## Distance to the site's neighbours and change in volume per atom computed for point defects in crystals that contain aluminium

For 7 point defects in crystals that contain aluminium, the distance to the site's neighbours and change in volume per atom were calculated at the PET-OMat-S level using UPET. The results are collected in the following table.

\begin{tabular}{lrrrr}
\hline
crystal & crystal structure & defect & mean distance to neighbours (Å) & change in volume (\%) \\
\hline
AlGa5As6 & P3m1 & Fe-doped, cell of 36 atoms & 2.418 & -0.440 \\
Al2NiCu2Ag & P4mm & Li-doped, cell of 24 atoms & 2.557 & 0.666 \\
Y2AlSi2 & Immm & Zn-doped, cell of 35 atoms & 2.540 & 0.463 \\
Al2Ga4P3N3 & Cm & 16.7\% C & 2.041 & 0.344 \\
TiAl4Cu & Cmmm & Li-doped, cell of 24 atoms & 2.660 & 0.902 \\
Al7CuRu8 & I4/mmm & In-doped, cell of 32 atoms & 2.684 & 1.720 \\
AlGa2As3 & P3m1 & Zn-doped, cell of 36 atoms & 2.471 & -0.130 \\
\hline
\end{tabular}

As a rule, though not without exception, a crystal with a larger distance to the site's neighbours also has a larger change in volume per atom. The trend does not hold for every pair. Fe-doped AlGa5As6 has the larger distance to the site's neighbours (2.418 Å against 2.041 Å), yet its change in volume per atom is smaller than that of Al2Ga4P3N3 with 16.7% C (-0.440 % against 0.344 %). Of the crystals in the table, 3 contain copper. Their mean change in volume per atom is 1.096 %, against 0.059 % for the others.